Effective hole mass and minimum optical phonon frequency across crystals that contain tin

Below you'll find 12 crystals that contain tin with their effective hole mass and minimum optical phonon frequency. These are calculated values. The method was PBEsol, run in the unnamed plane-wave code.

| crystal | structure | hole mass (mₑ) | min. optical phonon at Γ (cm⁻¹) |
|---|---|---|---|
| Sn2As2O7 | Fd-3m | 2.9 | -297.5 |
| Si3SnO8 | R3m | 2.2 | -196.0 |
| TiSnPb2O6 | P4/mmm | 0.5 | -175.7 |
| Ti3SnPb2O9 | P-3m1 | 0.4 | -169.0 |
| Zr3SnPb2O9 | P-3m1 | 0.5 | -150.5 |
| Hf3SnPb2O9 | P-3m1 | 0.5 | -144.2 |
| SnO2 | P4_2/nmc | 1.1 | -30.0 |
| SiSn3O8 | C2 | 2.3 | 65.9 |
| Ga4SiSnO10 | Amm2 | 2.5 | 86.3 |
| ZnSnO3 | R32 | 1.6 | 95.1 |
| ZrSn3C4 | P-43m | 0.7 | 125.3 |
| Mg2SiSnN4 | I-4 | 1.1 | 225.8 |

The effective hole mass ranges from 0.4 mₑ for Ti3SnPb2O9 to 2.9 mₑ for Sn2As2O7. In this set, the effective hole mass doesn't follow the minimum optical phonon frequency in any clear direction.

In the phonon table, a negative frequency stands for an imaginary one. An imaginary frequency means that the structure is not stable in this form. Whether every crystal here can be made is a separate question. These calculations do not answer it, and some of the crystals exist only on paper.